The following table gathers 6 films that contain oxygen, together with their maximum atomic spin moment, ionisation energy and band gap as calculated at the r2SCAN level in the unnamed code. All calculations start from structures that were relaxed with PBE in a previous step.

```
crystal            crystal structure                    film  max. spin moment of an atom (μB)  ionisation energy (eV)  band gap (eV)
Na5La3Dy2O10(110)                  –  8 Å, Dy at the surface                             4.841                    3.10            1.4
MgCoO2(100)                   Pmn2_1                   8.2 Å                             2.426                    3.98            0.9
Cu2P2O7(110)                    C2/m                  10.4 Å                             0.729                    6.94            0.7
Ni2O3(0001)                     R-3c                   8.8 Å                             1.459                    5.54            0.7
Li2VO3(010)                       Cc                   8.5 Å                             1.407                    4.88            0.4
TiVO4(100)                     I-4m2                   3.8 Å                             0.684                    5.03            0.3
```

On the whole, the band gap rises along with the maximum atomic spin moment: where the maximum atomic spin moment is larger, the band gap is usually larger too. You can see an exception in Li2VO3(010) and Cu2P2O7(110): Li2VO3(010) has the larger maximum atomic spin moment of the two, 1.407 μB compared with 0.729 μB, and still its band gap (0.4 eV) is smaller than that of Cu2P2O7(110) (0.7 eV). The band gap is largest for Na5La3Dy2O10(110), at 1.4 eV, and smallest for TiVO4(100), at 0.3 eV.